# Point defects in crystals that contain tin: density of states near the Fermi level and defect formation energy

This table gives the density of states near the Fermi level and defect formation energy of 7 point defects in crystals that contain tin. The values come from PBEsol calculations run in VASP 6.6.1.

| crystal | crystal structure | defect | DOS within 0.4 eV of the Fermi level (states/eV per atom) | defect formation energy (eV) |
|---|---|---|---|---|
| SiGe2Sn | R3m | O interstitial, cell of 33 atoms | 0.083 | -2.58 |
| Ge3Sn | Cm | Sn-on-Ge antisite (site 2 of 9), cell of 24 atoms | 0.099 | 0.07 |
| Si4SnC | Imm2 | Si vacancy (site 2 of 4), cell of 29 atoms | 0.139 | -0.42 |
| Cu3Sn | P6_3/mmc | Cu vacancy, cell of 23 atoms | 0.285 | 0.49 |
| AuSn2 | Pbca | Sn-on-Au antisite, cell of 24 atoms | 0.378 | 0.55 |
| CaHfAg2Sn4 | P4/mmm | Ca-on-Sn antisite, cell of 32 atoms | 0.430 | -0.28 |
| Ti2ZnSn | Pmmm | Zn vacancy, cell of 31 atoms | 0.834 | 2.07 |

A higher density of states near the Fermi level tends to go with a higher defect formation energy. The rule does not hold for every pair. The Ca-on-Sn antisite in CaHfAg2Sn4 and the Cu vacancy in Cu3Sn go against this tendency. The Ca-on-Sn antisite in CaHfAg2Sn4 has the higher density of states near the Fermi level of the two (0.430 states/eV per atom against 0.285 states/eV per atom). Yet its defect formation energy is lower (-0.28 eV against 0.49 eV). The density of states near the Fermi level ranges from 0.083 states/eV per atom for the O interstitial in SiGe2Sn to 0.834 states/eV per atom for the Zn vacancy in Ti2ZnSn.

Only neutral defects are considered. Their energies assume exchange of atoms with the pure elements.